**Calculated gap between filled and empty levels and substitution energy for point defects in crystals that contain barium**

The table below lists the gap between filled and empty levels and substitution energy of 15 point defects in crystals that contain barium, all calculated with r2SCAN in GPAW.

```
crystal,crystal structure,defect,gap between filled and empty levels (eV),substitution energy (eV)
Ba2SrTi3O9,Amm2,"Fe-doped, cell of 30 atoms",0.641,6.392
BaWO4,I4_1/a,"N-doped, cell of 24 atoms",1.093,5.241
Ba2TaBiO6,R-3,"W-doped, cell of 40 atoms",0.326,3.688
BaAl2O4,P6_322,"S-doped, cell of 42 atoms",4.381,3.398
Ba2TiSnO6,Fm-3m,"Bi-doped, cell of 40 atoms",0.000,3.224
K3BaSe2Cl,P4/mmm,"S-doped, cell of 28 atoms",0.000,2.357
BaAg2SnS4,I222,"Bi-doped, cell of 32 atoms",0.000,1.721
BaSi2,P4_332,"Rb-doped, cell of 24 atoms",0.000,1.436
Ba2LaRuO6,R-3,"Cl-doped, cell of 30 atoms",0.000,1.399
CsBa2PI2,P-6m2,"S-doped, cell of 24 atoms",0.000,0.963
BaS2,C2/c,"Te-doped, cell of 24 atoms",1.659,0.737
BaBr2,Pnma,"I-doped, cell of 24 atoms",4.531,0.574
BaNa2S2,P-3m1,"Se-doped, cell of 30 atoms",3.459,0.135
BaB6,Pm-3m,"Sr-doped, cell of 28 atoms",0.000,-0.177
Ba3Si4,P4_2/mnm,"La-doped, cell of 28 atoms",0.000,-0.519
```

Of all the crystals in the table, Fe-doped Ba2SrTi3O9 has the highest substitution energy at 6.392 eV, while La-doped Ba3Si4 has the lowest at −0.519 eV. In this table the gap between filled and empty levels and the substitution energy show no clear relation to each other. If we separate out the 6 crystals that contain oxygen, their mean substitution energy is 3.890 eV, against 0.803 eV for the remainder of the table.